Listed below are 9 point defects in crystals that contain boron together with their density of states near the Fermi level, distance to the site's neighbours and change in volume per atom. Each value is the result of a PBEsol calculation performed in VASP 6.6.1.

```
crystal  crystal structure                      defect  DOS within 0.4 eV of the Fermi level (states/eV per atom)  mean distance to neighbours (Å)  change in volume (%)
Mn2B                I4/mcm   S-doped, cell of 24 atoms                                                        1.1                           2.2021                   2.7
Re7B3               P6_3mc                     7.14% W                                                        0.5                           2.2797                   0.5
Ni2B                I4/mcm                       25% S                                                        0.5                           2.2066                   7.0
Pd3B                  Pnma                     12.5% C                                                        0.4                           2.1279                   0.0
FeB4                  Pnnm                     3.12% C                                                        0.3                           1.8926                  -0.2
ZrTaB4              P6/mmm   W-doped, cell of 24 atoms                                                        0.3                           2.4748                  -1.9
HfTiBN                 R3m                     14.3% C                                                        0.3                           2.2245                   0.4
AlMoB                 Cmcm                      10% Ga                                                        0.2                           2.3350                  -0.1
InBP2                  R3m  Ge-doped, cell of 28 atoms                                                        0.2                           2.3353                  -2.0
```

Crystals with a larger change in volume per atom tend to have a higher density of states near the Fermi level as well, although the relation is not strict. Not every pair follows the trend, however. AlMoB with 10% Ga has a larger change in volume per atom than W-doped ZrTaB4, with -0.1 % compared with -1.9 %, but its density of states near the Fermi level of 0.2 states/eV per atom is lower than the 0.3 states/eV per atom of W-doped ZrTaB4. Of the crystals in the table, Ni2B with 25% S has the largest change in volume per atom at 7.0 %, and Ge-doped InBP2 the smallest at -2.0 %.